### How crystals of space group I4_1/amd compare in c-axis product of resistivity and mean free path and lattice parameter a

The table below lists the c-axis product of resistivity and mean free path and lattice parameter a of 12 crystals of space group I4_1/amd, all calculated with PBEsol in VASP 6.6.1.

| crystal | c-axis product of resistivity and mean free path (×10⁻¹⁶ Ω m²) | a (Å) |
|---|---|---|
| SrSi2 | 35.120 | 4.391 |
| Ti2N | 24.764 | 4.108 |
| LaGe2 | 14.319 | 4.233 |
| LaSi2 | 11.832 | 4.278 |
| W2N | 9.487 | 4.256 |
| AlAg | 9.407 | 3.978 |
| TiAg | 9.100 | 4.095 |
| FePt | 7.586 | 3.742 |
| FeCo | 7.314 | 3.449 |
| FeNi | 6.368 | 3.502 |
| Si | 6.072 | 4.783 |
| Al | 4.327 | 5.249 |

The largest c-axis product of resistivity and mean free path belongs to SrSi2 (35.120 ×10⁻¹⁶ Ω m²) and the smallest to Al (4.327 ×10⁻¹⁶ Ω m²). The lattice parameters a scatter without a clear trend when we order the crystals by c-axis product of resistivity and mean free path.